### Computed Debye temperature, maximum zone-centre phonon frequency without LO shift and formation energy of crystals that contain lithium

We calculated the Debye temperature, maximum zone-centre phonon frequency without LO shift and formation energy of 11 crystals that contain lithium with PBEsol, using VASP, and collected the results in the table below.

```
crystal                    elastic Debye temperature (K)  max. phonon at Γ, no LO shift (cm⁻¹)  formation energy (eV/atom)
LiLuCu2 (Heusler)                                   83.8                                340.91                      -0.060
NaLiAg2Se2 (P4mm)                                  198.3                                206.89                      -0.601
LiIn (CsCl type)                                   257.6                                302.67                      -0.310
LiBeSb (P4/nmm)                                    293.6                                490.93                      -0.219
Li2InNi (F-43m)                                    319.2                                414.27                      -0.210
BaLiF3 (cubic perovskite)                          424.9                                397.32                      -3.548
LiRuP (P-62m)                                      505.4                                519.70                      -0.646
LiNbO3 (R3c)                                       572.9                                877.04                      -2.679
NaLiAl2O4 (C222_1)                                 594.0                                863.55                      -2.692
Li3Al2 (R-3m)                                      625.6                                397.36                      -0.183
NaLiH2 (P4/mmm)                                    699.7                               1010.48                      -0.266
```

The calculations placed NaLiH2 at the top of the range in maximum zone-centre phonon frequency without LO shift, with 1010.48 cm⁻¹, and NaLiAg2Se2 at the bottom, with 206.89 cm⁻¹. Crystals with a higher maximum zone-centre phonon frequency without LO shift mostly showed a higher Debye temperature as well. The comparison of LiRuP with Li3Al2 ran counter to this: a maximum zone-centre phonon frequency without LO shift of 519.70 cm⁻¹ against 397.36 cm⁻¹ came with a Debye temperature of 505.4 K against 625.6 K, so the Debye temperature of LiRuP was lower.